The band gap, electron affinity and ionisation energy shown here for 7 films that contain oxygen come from HSEsol calculations run in the unnamed plane-wave code. HSE06 was used beforehand to relax the crystal structures.

```json
[
  {"crystal": "YTaO4(110)", "crystal structure": "C2/c", "film": "9.5 Å", "band gap (eV)": 5.3, "electron affinity (eV)": 0.98, "ionisation energy (eV)": 6.3},
  {"crystal": "ScHfTaO6(100)", "crystal structure": "P4_2nm", "film": "9.6 Å", "band gap (eV)": 5.3, "electron affinity (eV)": 3.63, "ionisation energy (eV)": 8.9},
  {"crystal": "ZrGe2O6(10-10)", "crystal structure": "P-31m", "film": "12.7 Å", "band gap (eV)": 4.6, "electron affinity (eV)": 3.74, "ionisation energy (eV)": 8.3},
  {"crystal": "SnPb3O6(11-20)", "crystal structure": "R-3", "film": "11.9 Å", "band gap (eV)": 1.9, "electron affinity (eV)": 3.91, "ionisation energy (eV)": 5.8},
  {"crystal": "Sr2ScBiO6(11-20)", "crystal structure": "R-3", "film": "11.6 Å", "band gap (eV)": 2.9, "electron affinity (eV)": 4.10, "ionisation energy (eV)": 7.0},
  {"crystal": "ZnGeO3(001)", "crystal structure": "Pnma", "film": "7.5 Å", "band gap (eV)": 3.1, "electron affinity (eV)": 5.01, "ionisation energy (eV)": 8.1},
  {"crystal": "CuWO4(010)", "crystal structure": "P2/c", "film": "16.6 Å", "band gap (eV)": 2.7, "electron affinity (eV)": 6.51, "ionisation energy (eV)": 9.2}
]
```

Of all entries, CuWO4(010) has the largest electron affinity, at 6.51 eV, and YTaO4(110) the smallest, at 0.98 eV. Where the electron affinity is larger, the band gap tends to be smaller. ZnGeO3(001) and SnPb3O6(11-20) go against this tendency. The electron affinity of ZnGeO3(001) is larger (5.01 eV against 3.91 eV), but its band gap is larger (3.1 eV against 1.9 eV).